# Calculated density and mean nearest-neighbour distance for crystals of four elements

The following density and mean nearest-neighbour distance of 21 crystals of four elements were calculated with UPET 0.3.1 at the PET-OMAD-S+D3(BJ) level. The mean atomic mass is not a calculated result but follows from the formula.

<table>
<tr><th>crystal</th><th>structure</th><th>density (g/cm³)</th><th>mean atomic mass (u)</th><th>mean nearest-neighbour distance (Å)</th></tr>
<tr><td>AlIn3Sb2As2</td><td>Fmm2</td><td>5.50</td><td>95.6</td><td>2.5690</td></tr>
<tr><td>InCd2AgSe4</td><td>I-42m</td><td>5.91</td><td>95.4</td><td>2.5843</td></tr>
<tr><td>Al3InSb2As2</td><td>Fmm2</td><td>4.66</td><td>73.6</td><td>2.5211</td></tr>
<tr><td>MgCu2SnSe4</td><td>I-42m</td><td>5.35</td><td>73.2</td><td>2.4104</td></tr>
<tr><td>GaCuTeS</td><td>R3m</td><td>5.70</td><td>73.2</td><td>2.3218</td></tr>
<tr><td>GaInAsP</td><td>Cm</td><td>5.17</td><td>72.6</td><td>2.4117</td></tr>
<tr><td>GaInAsP</td><td>Pmm2</td><td>5.18</td><td>72.6</td><td>2.4240</td></tr>
<tr><td>Ga5SbAs2P2</td><td>I-4m2</td><td>5.16</td><td>68.2</td><td>2.4054</td></tr>
<tr><td>Ba2YTaO6</td><td>Fm-3m</td><td>7.27</td><td>64.1</td><td>2.1995</td></tr>
<tr><td>NaLiTa2S6</td><td>R32</td><td>5.06</td><td>58.4</td><td>2.4143</td></tr>
<tr><td>Ga2Cu2SeS3</td><td>C2</td><td>4.97</td><td>55.2</td><td>2.2630</td></tr>
<tr><td>Mg4AsBr3Cl2</td><td>P-62m</td><td>3.18</td><td>48.3</td><td>2.5401</td></tr>
<tr><td>Al4SbAsP2</td><td>Cm</td><td>3.40</td><td>45.8</td><td>2.3954</td></tr>
<tr><td>KLaTi2O6</td><td>Fm-3m</td><td>5.31</td><td>37.0</td><td>2.0932</td></tr>
<tr><td>Al2GaInN4</td><td>Cm</td><td>5.24</td><td>36.8</td><td>1.9198</td></tr>
<tr><td>Al2GaInN4</td><td>P3m1</td><td>5.23</td><td>36.8</td><td>1.9191</td></tr>
<tr><td>Mg6P3Br2Cl</td><td>R32</td><td>2.65</td><td>36.2</td><td>2.5632</td></tr>
<tr><td>BaZrB2O6</td><td>R-3</td><td>4.51</td><td>34.6</td><td>1.5807</td></tr>
<tr><td>KMgScN2</td><td>P-4m2</td><td>2.50</td><td>27.3</td><td>2.2690</td></tr>
<tr><td>Na2CaV4O12</td><td>P4/nbm</td><td>3.13</td><td>25.4</td><td>1.7884</td></tr>
<tr><td>KSi2BO6</td><td>P2_12_12_1</td><td>2.81</td><td>20.2</td><td>1.6452</td></tr>
</table>

Where the mean nearest-neighbour distance is larger, the mean atomic mass is mostly higher too. The tendency does not hold for Mg6P3Br2Cl and GaCuTeS. With a larger mean nearest-neighbour distance (2.5632 Å against 2.3218 Å), Mg6P3Br2Cl still has a lower mean atomic mass (36.2 u against 73.2 u).

The comparison of Mg4AsBr3Cl2 with MgCu2SnSe4 gives one more exception. Although Mg4AsBr3Cl2 has the larger mean nearest-neighbour distance of the two, 2.5401 Å against 2.4104 Å, its mean atomic mass of 48.3 u is lower than the 73.2 u found for MgCu2SnSe4. The mean nearest-neighbour distance ranges from 1.5807 Å for BaZrB2O6 to 2.5843 Å for InCd2AgSe4. Similar mean nearest-neighbour distances (2.5690 Å for AlIn3Sb2As2, 2.5632 Å for Mg6P3Br2Cl) come here with clearly different mean atomic masses, 95.6 u and 36.2 u.